## Crystals of space group P-4m2 that contain oxygen: band gaps

The table collects LDA results from Elk for the band gaps of 7 crystals of space group P-4m2 that contain oxygen. Before these calculations, the crystal structures are relaxed with PBEsol. Only the mean atomic mass derives from the formula itself, not from the calculations.

```json
[
  {"crystal": "YTaO4", "band gap (eV)": 2.3, "mean atomic mass (u)": 56},
  {"crystal": "ZrNbO4", "band gap (eV)": 0.0, "mean atomic mass (u)": 41},
  {"crystal": "HfSnO4", "band gap (eV)": 1.8, "mean atomic mass (u)": 60},
  {"crystal": "ZrHf3O8", "band gap (eV)": 4.3, "mean atomic mass (u)": 63},
  {"crystal": "ZrHfO4", "band gap (eV)": 4.2, "mean atomic mass (u)": 56},
  {"crystal": "HfTiO4", "band gap (eV)": 2.3, "mean atomic mass (u)": 48},
  {"crystal": "YNbO4", "band gap (eV)": 1.6, "mean atomic mass (u)": 41}
]
```

The band gap ranges from 0.0 eV for ZrNbO4 to 4.3 eV for ZrHf3O8. Crystals with a larger band gap tend to have a higher mean atomic mass as well, although the trend is not strict. YTaO4 departs from this trend: its band gap is larger than that of HfSnO4 (2.3 eV against 1.8 eV), yet its mean atomic mass is lower (56 u against 60 u). The mean band gap is 3.1 eV among the 4 crystals that contain hafnium and 1.3 eV among the others.